Calculated values of minimum optical phonon frequency and maximum zone-centre phonon frequency without LO shift for crystals of three elements

For 8 crystals of three elements, the table gives the minimum optical phonon frequency and maximum zone-centre phonon frequency without LO shift as we calculate them with WC, using Quantum ESPRESSO.

```
crystal     structure  min. optical phonon at Γ (cm⁻¹)  max. phonon at Γ, no LO shift (cm⁻¹)
LiMgP    half-Heusler                            302.9                                 345.0
LiZnP    half-Heusler                            233.6                                 376.6
TaFeSb   half-Heusler                            183.2                                 277.2
TaAlRu2       Heusler                            173.8                                 306.1
AlInAs2         P-4m2                             70.4                                 346.4
Bi2SeO2        I4/mmm                             54.8                                 433.8
HfTeF2         P4/mmm                            -89.6                                 442.5
ScAlO3           R-3c                           -206.6                                 749.7
```

TaFeSb gives the lowest maximum zone-centre phonon frequency without LO shift we find in this table, 277.2 cm⁻¹, while ScAlO3 gives the highest maximum zone-centre phonon frequency without LO shift, 749.7 cm⁻¹. In most cases, a higher minimum optical phonon frequency goes with a lower maximum zone-centre phonon frequency without LO shift. LiMgP and TaFeSb go against this tendency: LiMgP has the higher minimum optical phonon frequency (302.9 cm⁻¹ against 183.2 cm⁻¹), yet its maximum zone-centre phonon frequency without LO shift is higher, 345.0 cm⁻¹ against 277.2 cm⁻¹. A second exception involves LiZnP and TaAlRu2: LiZnP has the higher minimum optical phonon frequency (233.6 cm⁻¹ against 173.8 cm⁻¹), yet its maximum zone-centre phonon frequency without LO shift is higher than that of TaAlRu2 (376.6 cm⁻¹ against 306.1 cm⁻¹).

In the phonon table, a negative frequency marks an imaginary mode. Such a mode shows that the structure is not stable in this form.